# Bulk modulus and density of crystals of three elements

The table we put together listed the bulk modulus and density of 11 crystals of three elements, all calculated with r2SCAN in the unnamed plane-wave code.

<table>
<tr><th>crystal</th><th>structure</th><th>bulk modulus (GPa)</th><th>density (g/cm³)</th></tr>
<tr><td>Rb5Ca2As3</td><td>I4/mmm</td><td>21.02</td><td>3.360</td></tr>
<tr><td>MgZn2S3</td><td>P3m1</td><td>71.11</td><td>3.380</td></tr>
<tr><td>BeCu3S4</td><td>P-43m</td><td>92.68</td><td>4.125</td></tr>
<tr><td>CuScO2</td><td>R-3m</td><td>149.94</td><td>4.589</td></tr>
<tr><td>NaMgBi</td><td>P4/nmm</td><td>26.37</td><td>4.909</td></tr>
<tr><td>Si3SnO8</td><td>Immm</td><td>272.40</td><td>5.172</td></tr>
<tr><td>ZnCdO2</td><td>R3m</td><td>120.69</td><td>6.271</td></tr>
<tr><td>Ga3AlN4</td><td>R-3m</td><td>252.55</td><td>6.670</td></tr>
<tr><td>AlFeCo2</td><td>Heusler</td><td>202.86</td><td>7.357</td></tr>
<tr><td>Co2IrSn3</td><td>Cmmm</td><td>152.71</td><td>10.397</td></tr>
<tr><td>TiCo6W</td><td>P-6m2</td><td>274.74</td><td>10.886</td></tr>
</table>

On the whole, bulk modulus and density moved together here. Where the bulk modulus was higher, the density was mostly higher. An exception we marked was Si3SnO8. Its bulk modulus of 272.40 GPa was higher than the 152.71 GPa of Co2IrSn3, but its density of 5.172 g/cm³ came out lower than the 10.397 g/cm³ of Co2IrSn3. CuScO2 had a bulk modulus of 149.94 GPa and Co2IrSn3 one of 152.71 GPa, nearly equal, yet the density of CuScO2 was 4.589 g/cm³ and that of Co2IrSn3 was 10.397 g/cm³.